**Crystals of space group P3m1 compared by effective electron mass, density, band gap and mean nearest-neighbour distance**

The table below lists the effective electron mass, density, band gap and mean nearest-neighbour distance of 8 crystals of space group P3m1, calculated with PBE in VASP 6.6.1.

```
crystal     electron mass (mₑ)  density (g/cm³)  band gap (eV)  mean nearest-neighbour distance (Å)
WMoTeO9                    0.6              5.5            1.3                                 1.91
HfSnC2                     0.5              8.2            0.7                                 2.19
Be2CdHgSe4                 0.1              5.8            0.6                                 2.35
Zn6Se5S                    0.1              4.9            1.2                                 2.45
CaZn2HgS4                  0.2              4.3            1.0                                 2.45
Mg5PbSe6                   1.0              3.9            1.6                                 2.63
Tl9Sb2AsS9                 0.6              6.4            1.5                                 2.68
NaAgCl2                    0.4              3.7            2.0                                 2.82
```

Crystals with a larger mean nearest-neighbour distance mostly have a larger band gap as well, though not in every case. Compare Be2CdHgSe4 with WMoTeO9. The mean nearest-neighbour distance of Be2CdHgSe4 is larger (2.35 Å against 1.91 Å), yet its band gap (0.6 eV) is smaller than that of WMoTeO9 (1.3 eV). The largest band gap in the table belongs to NaAgCl2 (2.0 eV), the smallest to Be2CdHgSe4 (0.6 eV).